For 10 crystals that contain zinc, we calculated the mean nearest-neighbour distance and density. The calculations used PET-OMat-S and were carried out in UPET. The mean atomic mass needs no simulation. Each formula determines it.

| crystal | structure | mean nearest-neighbour distance (Å) | density (g/cm³) | mean atomic mass (u) |
|---|---|---|---|---|
| ZnCd2Te3 | P3m1 | 2.7725 | 5.47 | 112.17 |
| ZnGa2Te4 | Aem2 | 2.6593 | 5.34 | 102.18 |
| ZnHgS2 | R3m | 2.4174 | 5.85 | 82.52 |
| ZnCd5S6 | P3m1 | 2.5148 | 4.51 | 68.32 |
| ZnCd5O6 | R32 | 2.1626 | 6.49 | 60.29 |
| ZnCdO2 | P-6m2 | 2.1573 | 6.13 | 52.45 |
| CaZnCdS3 | P3m1 | 2.4888 | 3.38 | 52.34 |
| ZnS | rock salt | 2.5547 | 4.85 | 48.72 |
| MgZnO2 | Cm | 1.9909 | 4.10 | 30.42 |
| NaZnH3 | cubic perovskite | 1.9950 | 3.03 | 18.28 |

ZnCd2Te3 has the largest mean nearest-neighbour distance in the table. The smallest belongs to MgZnO2. In most cases, the crystals with the larger mean nearest-neighbour distance also show the higher mean atomic mass. The tendency does not hold for ZnS and ZnHgS2. Of the two, ZnS has the larger mean nearest-neighbour distance, at 2.5547 Å compared with 2.4174 Å. But its mean atomic mass of 48.72 u is lower than the 82.52 u of ZnHgS2.